### Calculated minimum direct gaps for crystals that contain caesium

Minimum direct gaps were calculated for 7 crystals that contain caesium with HSEsol in VASP 6.6.1 and are collected below. Crystal structures were relaxed with PBE before these calculations. The mean atomic mass column comes from the formula, not from the calculations.

```
crystal      structure  minimum direct gap (eV)  mean atomic mass (u)
CsInWMoO8         P3m1                    5.693                 54.63
Cs4TaBiF12       P-3m1                    4.398                 63.86
CsH          CsCl type                    3.505                 66.96
CsCl         rock salt                    6.003                 84.18
Cs2AlAgBr6       Fm-3m                    2.271                 88.01
Cs4TaBiBr12      P-3m1                    1.892                104.47
Cs4PbTeC           R3m                    1.792                125.49
```

Where the minimum direct gap is larger, the mean atomic mass is mostly lower. Counterexample: minimum direct gap of CsCl is larger than that of Cs4TaBiF12 (6.003 eV, 4.398 eV), yet the mean atomic mass of CsCl is higher (84.18 u, 63.86 u). The largest minimum direct gap belongs to CsCl (6.003 eV) and the smallest to Cs4PbTeC (1.792 eV).